**Computed mean nearest-neighbour distance and minimum direct gap for crystals of space group I-4 that contain oxygen**

Here we summarize r2SCAN calculations in GPAW of the mean nearest-neighbour distance and minimum direct gap for 8 crystals of space group I-4 that contain oxygen. The mean atomic mass is not a result of the calculations. It follows directly from the formula.

```
crystal,mean nearest-neighbour distance (Å),minimum direct gap (eV),mean atomic mass (u)
SiGeO4,1.65,5.6,27.45
KLaZrHfO6,2.19,4.4,54.37
BaCaZrHfO6,2.20,4.4,54.31
SnSiO4,1.68,4.3,35.13
VBO4,1.50,3.3,20.96
BeSO4,1.50,8.0,17.51
TiSiO4,1.66,4.8,23.32
BAsO4,1.51,5.8,24.95
```

As a rule, the mean nearest-neighbour distance is larger where the mean atomic mass is higher, with some exceptions. The trend does not hold for SiGeO4 and TiSiO4. With 27.45 u against 23.32 u, SiGeO4 has the higher mean atomic mass, and still its mean nearest-neighbour distance, at 1.65 Å, is smaller than that of TiSiO4, at 1.66 Å.